The table lists effective electron mass, effective hole mass and band gap for 7 crystals of four elements. We compute every value with LDA, running PySCF 2.15.1. The structures we start from come out of an earlier relaxation with rVV10, not with the method used here.

| crystal | structure | electron mass (mₑ) | hole mass (mₑ) | band gap (eV) |
|---|---|---|---|---|
| InGeSb3S7 | P3m1 | 0.23 | 0.73 | 0.47 |
| Si4Sn4Te9S3 | P1 | 0.47 | 0.68 | 0.88 |
| Sn4TeSeS2 | Pm | 0.35 | 0.62 | 0.54 |
| GeBiSb3S7 | P3m1 | 0.20 | 0.33 | 0.34 |
| Pb4TeSeS2 | Pm | 0.23 | 0.20 | 0.33 |
| GeSb2Te2Se2 | R3m | 0.12 | 0.16 | 0.31 |
| GeBi3SbTe7 | P3m1 | 0.11 | 0.08 | 0.31 |

The table shows a clear tendency. Crystals whose effective electron mass is larger mostly have a band gap that is larger too. Not every pair follows it. Pb4TeSeS2 has an effective electron mass of 0.23 mₑ and GeBiSb3S7 one of 0.20 mₑ, but the band gap of Pb4TeSeS2 is 0.33 eV, which is smaller than the 0.34 eV of GeBiSb3S7. Among these crystals, 4 contain germanium. Their effective electron mass averages 0.17 mₑ, compared with 0.35 mₑ for the others.